The table lists the surface energy, band gap and ionisation energy of 9 films that contain tin, calculated with PBE in GPAW.

```
crystal           crystal structure    film  surface energy (J/m²)  band gap (eV)  ionisation energy (eV)
Si2GeSnC2(11-20)               P3m1   3.5 Å                   0.63           0.58                    4.64
Sn2SeS(11-20)                  R-3m   8.4 Å                   0.13           0.92                    4.61
SnS(010)                       Pnma   8.0 Å                   0.33           1.04                    5.05
GeSnO4(001)                  P2_1/c   5.1 Å                   1.19           1.06                    7.37
PbSnS2(110)                  Pmc2_1  14.8 Å                   0.26           1.24                    4.66
SnPb2SeS2(010)                   Cm   4.3 Å                   0.23           1.43                    4.48
Na4SnS4(001)                P-42_1c   3.5 Å                   0.30           2.12                    5.62
TiSnO4(110)                  I4_1md   9.5 Å                   0.84           2.15                    7.72
SnF2(001)                  P4_12_12  10.7 Å                   0.25           3.27                    5.31
```

Crystals with a higher surface energy mostly had a higher ionisation energy as well. Si2GeSnC2(11-20) was an exception when compared with SnF2(001). Its surface energy was higher, 0.63 J/m² against 0.25 J/m², and yet its ionisation energy was lower, 4.64 eV against 5.31 eV. The highest ionisation energy was found for TiSnO4(110), at 7.72 eV. The lowest ionisation energy belonged to SnPb2SeS2(010), at 4.48 eV.